Crystals of space group Pm: volumes per atom

MACE was used to calculate volumes per atom at the MACE-MPA-0 level for 18 crystals of space group Pm, and the table reports the values obtained. Unlike the other quantities, the mean atomic mass requires no calculation of the crystal. It is fixed by the formula.

| crystal | mean atomic mass (u) | volume per atom (Å³) |
|---|---|---|
| FeCo2Ni5 | 58.4 | 11.1 |
| Nb3MoSi4 | 60.9 | 15.1 |
| BaCdSeO | 86.2 | 25.3 |
| Ni3PtSi4 | 60.4 | 12.9 |
| YAuH2O4 | 44.0 | 11.1 |
| ScGa2BN4 | 31.4 | 10.8 |
| Mg2ZnCdSe4 | 67.8 | 27.1 |
| CoNiPd2Si4 | 55.4 | 13.3 |
| AlIn2BN4 | 40.4 | 11.5 |
| Ir4Si3Ge | 115.7 | 14.8 |
| GaInSbP | 84.3 | 28.0 |
| MgZn3S4 | 43.6 | 21.0 |
| Ba4ZnCd3Se4O4 | 83.2 | 24.9 |
| TiWO5 | 44.5 | 12.5 |
| Si5Ge5Sn2 | 61.7 | 23.9 |
| Zr3HfSe8 | 90.3 | 24.0 |
| Sb3As5Te6 | 107.5 | 28.8 |
| ZrHf2GeO8 | 54.1 | 19.9 |

The largest value of volume per atom is found for Sb3As5Te6, the smallest for ScGa2BN4. The two values are 28.8 Å³ and 10.8 Å³. In general, where the volume per atom is larger, the mean atomic mass is higher too. The tendency does not hold for Mg2ZnCdSe4 compared with Ir4Si3Ge. Although the volume per atom of Mg2ZnCdSe4 is larger (27.1 Å³ against 14.8 Å³), its mean atomic mass, 67.8 u, is lower than the 115.7 u of Ir4Si3Ge. The comparison of MgZn3S4 with FeCo2Ni5 gives a further deviation. Although the volume per atom of MgZn3S4 is larger (21.0 Å³ against 11.1 Å³), the mean atomic mass of MgZn3S4 is lower (43.6 u against 58.4 u). Splitting the table into the 4 crystals that contain selenium and the remainder gives mean volumes per atom of 25.3 Å³ and 16.8 Å³, respectively.